### A comparison of defect formation energy and outward shift of the neighbours for germanium vacancies

In the following table I have gathered the defect formation energy and outward shift of the neighbours of 12 germanium vacancies, which were obtained from PBE calculations carried out in GPAW 26.7.0.

\begin{tabular}{lrrrr}
\hline
crystal & crystal structure & defect & defect formation energy (eV) & mean outward shift of neighbours (Å) \\
\hline
Ge3N4 & P31c & Ge vacancy (site 2 of 2), cell of 27 atoms & 9.0 & 0.06 \\
SiGe15 & Pm & Ge vacancy (site 14 of 15), cell of 31 atoms & 2.1 & -0.20 \\
SiGe & I-4m2 & Ge vacancy (next to 4 Si), cell of 29 atoms & 3.5 & -0.20 \\
WSiGe & Fmm2 & Ge vacancy (next to 2 Ge, 3 Si and 5 W), cell of 26 atoms & 1.5 & -0.03 \\
SiGe5 & Imm2 & Ge vacancy (next to 3 Ge and 1 Si), cell of 29 atoms & 2.7 & -0.31 \\
Si3Ge & P2\_1/m & Ge vacancy (next to 3 Ge and 1 Si), cell of 31 atoms & 2.2 & -0.09 \\
Si5Ge3 & C2/c & Ge vacancy (next to 1 Ge and 3 Si), cell of 31 atoms & 3.3 & -0.15 \\
SiGe11 & Cm & Ge vacancy (site 3 of 11), cell of 23 atoms & 2.6 & -0.12 \\
Si7Ge & Cm & Ge vacancy, cell of 31 atoms & 3.0 & 0.39 \\
Si2Ge3Sn & Imm2 & Ge vacancy (next to 2 Ge and 2 Sn), cell of 29 atoms & 1.5 & -0.37 \\
Ge & R-3m & Ge vacancy, +1.6\% biaxial strain in the (111) plane, cell of 31 atoms & 2.7 & -0.15 \\
SiGe3 & P-4m2 & Ge vacancy (next to 2 Ge and 2 Si), cell of 31 atoms & 3.1 & -0.20 \\
\hline
\end{tabular}

In this table, the defect formation energy and the outward shift of the neighbours do not seem to be related in any clear way. Of all the crystals in the table, the Ge vacancy in Si7Ge has the largest outward shift of the neighbours at 0.39 Å, while the Ge vacancy in Si2Ge3Sn has the smallest outward shift of the neighbours at -0.37 Å. It is assumed that the defects are neutral, and the energies correspond to exchanging atoms with the pure elements.